The table below gives the volume per atom, density of states near the Fermi level and density of 14 crystals that contain titanium. All values were obtained from revPBE calculations carried out in GPAW 26.7.0.

<table>
<tr><th>crystal</th><th>volume per atom (Å³)</th><th>DOS within 0.2 eV of the Fermi level (states/eV per atom)</th><th>density (g/cm³)</th></tr>
<tr><td>TiH2 (fluorite)</td><td>7.3</td><td>0.590</td><td>3.8</td></tr>
<tr><td>TiC (P6_3/mmc)</td><td>12.3</td><td>0.127</td><td>4.0</td></tr>
<tr><td>Ti2CN (P4/mmm)</td><td>10.0</td><td>0.326</td><td>5.0</td></tr>
<tr><td>TiNbC2 (P4/mmm)</td><td>10.9</td><td>0.328</td><td>6.3</td></tr>
<tr><td>TiCo (CsCl type)</td><td>13.6</td><td>0.818</td><td>6.5</td></tr>
<tr><td>TiMoC (P3m1)</td><td>12.8</td><td>0.626</td><td>6.7</td></tr>
<tr><td>TiCu2Ag (F-43m)</td><td>15.0</td><td>0.904</td><td>7.8</td></tr>
<tr><td>TiPd (CsCl type)</td><td>16.3</td><td>1.610</td><td>7.9</td></tr>
<tr><td>TiNbCo4 (F-43m)</td><td>12.7</td><td>1.472</td><td>8.2</td></tr>
<tr><td>HfTiB2 (Pmc2_1)</td><td>12.1</td><td>0.505</td><td>8.5</td></tr>
<tr><td>TiNbRh4 (F-43m)</td><td>15.9</td><td>1.551</td><td>9.6</td></tr>
<tr><td>TiTaN2 (P4/mmm)</td><td>10.4</td><td>0.444</td><td>10.3</td></tr>
<tr><td>TiTaMo2 (Heusler)</td><td>16.6</td><td>1.256</td><td>10.5</td></tr>
<tr><td>TiW2 (I4/mmm)</td><td>16.3</td><td>0.998</td><td>14.1</td></tr>
</table>

Crystals with a larger volume per atom generally have a higher density of states near the Fermi level as well. This tendency is not without exceptions. TiC has a larger volume per atom than TiH2 (12.3 Å³ against 7.3 Å³), yet its density of states near the Fermi level is lower (0.127 states/eV per atom against 0.590 states/eV per atom). Another departure from the tendency concerns TiCu2Ag and TiNbCo4, with volume per atom values of 15.0 Å³ and 12.7 Å³ and density of states near the Fermi level values of 0.904 states/eV per atom and 1.472 states/eV per atom, respectively, so that the larger volume per atom is here accompanied by the lower density of states near the Fermi level. TiTaMo2 shows the largest volume per atom (16.6 Å³) and TiH2 the smallest (7.3 Å³). Although their volumes per atom are nearly equal, at 12.8 Å³ for TiMoC and 12.7 Å³ for TiNbCo4, the two crystals differ markedly in density of states near the Fermi level: 0.626 states/eV per atom against 1.472 states/eV per atom.